Calculated values of the elastic constant C12, formation energy and Debye temperature are reported here for 10 crystals of space group Pm-3m. All calculations were carried out in MACE 0.3.16 at the MACE-MPA-0 level.

| crystal | C12 (GPa) | formation energy (eV/atom) | elastic Debye temperature (K) |
|---|---|---|---|
| Ta3NbC4 | 195 | −0.61 | 600 |
| Hf4CN3 | 160 | −1.67 | 523 |
| Cr3GaN | 140 | −0.28 | 486 |
| MgCo3C | 99 | −0.07 | 523 |
| MgNi3C | 98 | −0.16 | 492 |
| Y3ScO | 50 | −1.19 | 356 |
| SnPb3O | 47 | −0.37 | 152 |
| Na3IO | 21 | −1.37 | 336 |
| Ba4Se3O | 19 | −2.00 | 230 |
| Ba4TeSe3 | 14 | −1.96 | 204 |

Crystals with a higher Debye temperature tend to have a higher elastic constant C12 as well. An exception is found in Ba4Se3O and SnPb3O: the Debye temperature of Ba4Se3O is higher (230 K against 152 K), yet its elastic constant C12 is lower (19 GPa against 47 GPa). The lowest Debye temperature was calculated for SnPb3O and the highest for Ta3NbC4, with values of 152 K and 600 K respectively.